**Crystals that contain platinum: bulk modulus and elastic constant C44**

The data set covers 20 crystals that contain platinum. For each of them the table gives the bulk modulus and elastic constant C44, calculated with PBEsol in VASP.

```
crystal                bulk modulus (GPa)  C44 (GPa)
Li2Pt (P6/mmm)                      73.33      19.10
PtMo3 (Pm-3n)                      292.20      61.08
Mg2AgPt (P4/mmm)                    93.54      68.37
CdPtF6 (R-3)                        29.95      29.08
Al4CoPtRu2 (P4/mmm)                208.71     117.27
InCuPt (half-Heusler)              134.46      16.01
K2PtCl4 (P4/mmm)                    14.26       7.37
PtMo3 (Cu3Au type)                 289.91     190.72
LiTiFePt (F-43m)                   136.29      63.32
Al3Pt (P-6m2)                      112.58      31.37
PtRu3 (Cu3Au type)                 336.45     254.73
VPt (P4/mmm)                       271.22     180.12
LiGaCdPt (F-43m)                   110.24      49.23
HfPt2 (I4/mmm)                     218.26      76.96
Pt2SiGe (P4mm)                     182.31      78.40
TiPtSi (half-Heusler)              180.51      96.17
BaCdPt (P-6m2)                      52.05      20.49
LiMgPtSn (F-43m)                    97.55      76.28
TiCu4Pt (F-43m)                    191.61      73.74
FePdPt2 (P4/mmm)                   236.69     109.24
```

The bulk modulus ranges from 14.26 GPa for K2PtCl4 up to 336.45 GPa for PtRu3. Crystals with a higher elastic constant C44 mostly have a higher bulk modulus as well. Compare TiPtSi with PtMo3 (Pm-3n). With 96.17 GPa against 61.08 GPa, TiPtSi has a higher elastic constant C44, yet its bulk modulus of 180.51 GPa is lower than the 292.20 GPa of PtMo3 (Pm-3n). I split the table into the 3 crystals that contain cadmium and the others. The mean bulk modulus is 64.08 GPa for the first group and 180.58 GPa for the second.